The table below lists minimum direct gap and formation energy for 18 crystals of four elements. All values are calculated, using PBEsol in Quantum ESPRESSO 7.5.

```
crystal	minimum direct gap (eV)	formation energy (eV/atom)
Ga3In2As3P2 (Imm2)	0.26	-0.2645
SrHfAl2O6 (P4/mmm)	2.83	-3.0356
Ba3Ti2SnO9 (Cmmm)	2.42	-2.9142
MgZnCd2Se4 (P222_1)	1.09	-0.7407
YIn2BN4 (I4/mmm)	0.59	-0.0894
HfZn2GeO6 (R3)	2.94	-2.1597
Mg4HgSe2S3 (R3m)	0.81	-1.1026
Al2Ga3InAs6 (P3m1)	0.18	-0.3166
Mg2SeSO8 (Amm2)	3.68	-1.7735
Li2VSbO6 (R-3)	2.00	-1.9749
KLiNb2O6 (R32)	1.97	-2.5489
Ba10P5Br4Cl (R-3m)	1.09	-1.6591
KLiBi2O6 (R3)	0.33	-1.1165
Mg4ZrHfO8 (C2/m)	4.10	-3.0645
Na2LiCuTe2 (P-6m2)	0.69	-0.6691
Zn4CdSe3S2 (R3m)	1.18	-0.6808
La2ZnSnO6 (P4/mmm)	1.74	-2.4291
Li2Ag2BrCl3 (R3m)	2.42	-1.1004
```

- The minimum direct gap ranges from 0.18 eV for Al2Ga3InAs6 to 4.10 eV for Mg4ZrHfO8.
- Minimum direct gap and formation energy tend to go opposite ways. Where the minimum direct gap is larger, the formation energy is usually lower.
- Mg2SeSO8 and KLiNb2O6 go against this. Mg2SeSO8 has the larger minimum direct gap of the two (3.68 eV against 1.97 eV), but its formation energy is higher: −1.7735 eV/atom against −2.5489 eV/atom.
- There is a further exception in Zn4CdSe3S2 and KLiBi2O6. Zn4CdSe3S2 has the larger minimum direct gap (1.18 eV against 0.33 eV), but its formation energy of −0.6808 eV/atom is higher than the −1.1165 eV/atom of KLiBi2O6.